**Point defects in crystals that contain manganese: maximum atomic spin moment and gap between filled and empty levels**

Here is what I got for 15 point defects in crystals that contain manganese. The table lists their maximum atomic spin moment and gap between filled and empty levels, all calculated with HSE06 in the unnamed plane-wave code. For the structures I used PBE relaxations done in advance, with a different method from the one used here.

| crystal | crystal structure | defect | max. spin moment of an atom (μB) | gap between filled and empty levels (eV) |
|---|---|---|---|---|
| V2MnFeO7 | C2 | O vacancy (site 2 of 4), cell of 32 atoms | 4.08 | 0.8 |
| V2Mn2O7 | C2/m | V vacancy, cell of 32 atoms | 4.18 | 2.4 |
| SrMn2O4 | I4_1/a | Zn-doped, cell of 28 atoms | 3.21 | 0.6 |
| NaMnO2 | P2/c | Zn-doped, cell of 32 atoms | 3.31 | 1.6 |
| Mn3O4 | I4_1/amd | O interstitial, cell of 29 atoms | 4.08 | 0.7 |
| Na4Li2MnCl8 | I4/mmm | Br-doped, cell of 30 atoms | 4.51 | 5.3 |
| MnAlO3 | P-1 | Al vacancy, cell of 29 atoms | 3.25 | 2.0 |
| MnZnO2 | P1 | Zn vacancy (site 1 of 2), cell of 31 atoms | 4.02 | 1.2 |
| MnS | Cmc2_1 | S vacancy, cell of 31 atoms | 4.32 | 2.6 |
| Mn2NiO3 | P-3m1 | O interstitial, cell of 49 atoms | 4.16 | 2.0 |
| Li2MgMn3O8 | R-3m | V-doped, cell of 28 atoms | 2.71 | 2.1 |
| K2MnPI | Ima2 | K interstitial, cell of 31 atoms | 4.23 | 0.8 |
| TiMn2SnO6 | R3 | Bi-doped, cell of 40 atoms | 4.21 | 0.3 |
| Ba2MnO3 | C2/c | Ga-doped, cell of 24 atoms | 3.89 | 0.8 |
| Mn5O8 | C2/m | W-doped, cell of 26 atoms | 3.90 | 1.0 |

As far as I can tell, the gap between filled and empty levels doesn't follow the maximum atomic spin moment here, in either direction. I get a mean gap between filled and empty levels of 1.3 eV for the 12 crystals that contain oxygen and 2.9 eV for all others.